Computed values of density of states near the Fermi level, Fermi velocity, lattice parameter a and lattice parameter b for crystals of space group Pmm2 that contain silicon

The following values of density of states near the Fermi level, Fermi velocity, lattice parameter a and lattice parameter b were computed for 10 crystals of space group Pmm2 that contain silicon. All calculations were performed with PBE in CP2K 2026.2.

```
crystal	DOS within 0.2 eV of the Fermi level (states/eV per atom)	mean Fermi velocity (×10⁵ m/s)	a (Å)	b (Å)
SiSnPbC	0.266	8.635	3.13	3.5102
NiIrSi2	0.292	5.326	2.94	3.5008
PdIrSi2	0.303	5.436	3.05	3.6300
Ta2SiGe	0.368	6.732	3.22	4.0713
PtIrSi2	0.392	4.854	3.34	3.3932
CoPtSiGe	0.403	3.560	3.20	3.4945
ZrTaSi2	0.526	5.765	3.74	3.8045
TiTaSi2	0.558	4.897	3.56	3.7748
TiNbSi2	0.599	4.510	3.57	3.7787
NbCrSiC	0.715	2.285	2.74	2.7782
```

The Fermi velocity ranges from 2.285 ×10⁵ m/s for NbCrSiC to 8.635 ×10⁵ m/s for SiSnPbC. The density of states near the Fermi level and the Fermi velocity are seen to move in opposite directions in most cases, so that crystals with a higher density of states near the Fermi level tend to show a lower Fermi velocity.

If Ta2SiGe is compared with NiIrSi2, the tendency is seen to be reversed. The density of states near the Fermi level of Ta2SiGe (0.368 states/eV per atom) is higher than that of NiIrSi2 (0.292 states/eV per atom), whereas its Fermi velocity (6.732 ×10⁵ m/s) is higher than that of NiIrSi2 (5.326 ×10⁵ m/s). A second departure from the trend is seen for ZrTaSi2 and PtIrSi2. Here the higher density of states near the Fermi level is held by ZrTaSi2, at 0.526 states/eV per atom as opposed to 0.392 states/eV per atom, whereas its Fermi velocity of 5.765 ×10⁵ m/s is higher than the value of 4.854 ×10⁵ m/s calculated for PtIrSi2. The series NiIrSi2 5.326 ×10⁵ m/s, PdIrSi2 5.436 ×10⁵ m/s, PtIrSi2 4.854 ×10⁵ m/s may be considered. A single element is replaced by the next one down its group each time, yet no steady trend in Fermi velocity is found.